### Formation energy and band gap of crystals that contain cadmium

The table lists the formation energy and band gap of 15 crystals that contain cadmium, calculated with PBE in the unnamed plane-wave code. The column of mean atomic masses follows from the formulas and requires no calculation of the crystals.

```
crystal	structure	formation energy (eV/atom)	mean atomic mass (u)	band gap (eV)
V2ZnCdO7	C2	-1.989	35.61	2.461
Ca2ZnCdO4	Cm	-2.005	40.24	1.592
Al2CdS4	spinel	-0.973	42.09	2.466
Cd4SiGeO8	I-4	-1.570	48.45	1.408
In2CdO4	spinel	-1.433	58.01	0.916
ZnCd3O4	C2/m	-1.039	58.33	0.000
Mg2Cd4TeS5	P3m1	-0.814	65.51	0.361
Zn2Cd2SeS3	Amm2	-0.700	66.34	0.968
Cd6TeSe2S3	Cm	-0.598	88.02	0.444
MgCdTe2	P-4m2	-0.669	97.98	1.378
CdAg4Sb2	R-3m	0.069	112.49	0.000
Cd3Hg3Se5S	P3m1	-0.412	113.83	0.000
VCrCd2Pt2	R3m	0.148	119.65	0.000
Cd3Hg3Te5S	Pmmm	-0.163	134.09	0.000
Cd2Pb3Te3Se2	Cm	-0.375	138.72	1.091
```

Among the listed crystals, the formation energy is highest for VCrCd2Pt2 (0.148 eV/atom) and lowest for Ca2ZnCdO4 (−2.005 eV/atom). Crystals with a higher formation energy tend to have a higher mean atomic mass, although not without exception. An exception is Al2CdS4: its formation energy is higher than that of In2CdO4 (−0.973 eV/atom against −1.433 eV/atom), yet its mean atomic mass is lower (42.09 u against 58.01 u).